# Formation energy, density and mean nearest-neighbour distance computed for a set of crystals that contain zinc

The formation energy, density and mean nearest-neighbour distance given here for 15 crystals that contain zinc are results of MACE-MPA-0 calculations run in MACE 0.3.16. The mean atomic mass is not a result of the calculations but follows from the formula.

| crystal | structure | mean atomic mass (u) | formation energy (eV/atom) | density (g/cm³) | mean nearest-neighbour distance (Å) |
|---|---|---|---|---|---|
| Zn3WN4 | P2_1 | 54.5 | -0.1561 | 7.0 | 1.90 |
| MgZnO2 | Fd-3m | 30.4 | -2.1344 | 5.1 | 2.14 |
| Sc6ZnInC2 | P4/mmm | 47.4 | -0.5881 | 4.3 | 2.44 |
| MgZr2ZnO6 | R3 | 36.8 | -2.9337 | 5.1 | 2.05 |
| Zn3CdSe4 | Pm | 78.1 | -0.6904 | 5.1 | 2.51 |
| Zn3SO2 | Cmc2_1 | 43.4 | -1.2647 | 5.0 | 2.06 |
| Li4Zn2SiGeO8 | Pm | 24.2 | -2.2164 | 3.6 | 1.82 |
| Zn2CdSe2S | Imm2 | 72.2 | -0.7092 | 4.9 | 2.44 |
| MgZnGeO4 | Imma | 32.3 | -2.0349 | 4.9 | 1.96 |
| CaZn4Cu | Cmmm | 60.9 | -0.2324 | 5.9 | 2.67 |
| MgZnO2 | I4_1/amd | 30.4 | -2.1434 | 5.1 | 2.12 |
| ZrZn4As2N2 | P4/mmm | 59.0 | -0.2618 | 6.3 | 2.21 |
| ZnGa2O4 | R3m | 38.4 | -1.8330 | 5.7 | 1.97 |
| Mg2ZnCdSe4 | Pm | 67.8 | -0.9607 | 4.2 | 2.56 |
| Zn2FeRu3Ge2 | I4mm | 79.4 | -0.0811 | 9.7 | 2.57 |

Most crystals with a higher mean atomic mass also show a higher formation energy. Zn3CdSe4 has a higher mean atomic mass than Zn3WN4, 78.1 u against 54.5 u. Its formation energy is nevertheless lower, -0.6904 eV/atom against -0.1561 eV/atom. For the 7 crystals that contain oxygen, the mean formation energy is -2.0801 eV/atom, against -0.4600 eV/atom for the rest.